### Computed minimum direct gap and mean nearest-neighbour distance of selected single layers

Listed below are 6 single layers together with their minimum direct gap and mean nearest-neighbour distance. All values were obtained from PBE calculations performed in CP2K.

| crystal | minimum direct gap (eV) | mean nearest-neighbour distance (Å) |
|---|---|---|
| MoS3 | 1.37 | 2.2024 |
| Mo2TeSe3 | 1.29 | 2.5897 |
| ScBiTe2Se | 1.13 | 2.9407 |
| BiSb3S6 | 1.33 | 2.6107 |
| YGe2SbS5 | 0.92 | 2.6971 |
| SnBiSbSe4 | 0.90 | 2.9255 |

In general, a larger minimum direct gap is accompanied by a smaller mean nearest-neighbour distance, with some exceptions. The tendency does not hold for ScBiTe2Se and YGe2SbS5. Although the minimum direct gap of ScBiTe2Se is larger (1.13 eV compared with 0.92 eV), its mean nearest-neighbour distance, 2.9407 Å, is larger than that of YGe2SbS5, 2.6971 Å. Of the crystals listed, ScBiTe2Se has the largest mean nearest-neighbour distance (2.9407 Å) and MoS3 the smallest (2.2024 Å).